This table gives calculated maximum atomic spin moment, formation energy and volume per atom for 12 crystals of space group R-3. The method is PBE, and the program is VASP. Mean atomic masses are given by the formula of each crystal and are not results of the calculations.

\begin{tabular}{lrrrr}
\hline
crystal & mean atomic mass (u) & max. spin moment of an atom (μB) & formation energy (eV/atom) & volume per atom (Å³) \\
\hline
Fe3NiSb12 & 105 & 0.69 & -0.08 & 24.03 \\
La2MnFeO6 & 48 & 3.46 & -2.55 & 11.92 \\
MnGeO3 & 35 & 4.40 & -1.56 & 10.84 \\
Ca6NiAu7 & 120 & 0.00 & -0.70 & 23.02 \\
Li2IrWO6 & 49 & 0.57 & -1.71 & 10.37 \\
Hf3CoAu5 & 175 & 1.46 & -0.41 & 18.22 \\
BaCo2As2O8 & 41 & 2.58 & -1.45 & 13.62 \\
Co3NiSb12 & 106 & 0.00 & -0.17 & 23.90 \\
Co3CuBi8 & 159 & 0.00 & 0.18 & 23.97 \\
Co6Pd14Sb7 & 100 & 1.20 & -0.18 & 16.00 \\
Al7Fe6Au13 & 119 & 2.70 & -0.12 & 16.00 \\
NiSnO3 & 45 & 1.56 & -1.19 & 11.50 \\
\hline
\end{tabular}

In general, the volume per atom is larger where the formation energy is higher, though not in every case. Al7Fe6Au13 and Ca6NiAu7 go against the tendency. With −0.12 eV/atom against −0.70 eV/atom, the formation energy of Al7Fe6Au13 is higher, while its volume per atom, 16.00 Å³, is smaller than that of Ca6NiAu7, 23.02 Å³. The trend also fails for MnGeO3 relative to La2MnFeO6. Although its formation energy is higher (−1.56 eV/atom versus −2.55 eV/atom), MnGeO3 has a volume per atom of 10.84 Å³, which is smaller than the 11.92 Å³ of La2MnFeO6. Averaged over the 5 crystals that contain oxygen, the formation energy is −1.69 eV/atom. For the remaining crystals it is −0.21 eV/atom. Co3CuBi8 has the highest formation energy in the table, 0.18 eV/atom, and La2MnFeO6 has the lowest, at −2.55 eV/atom.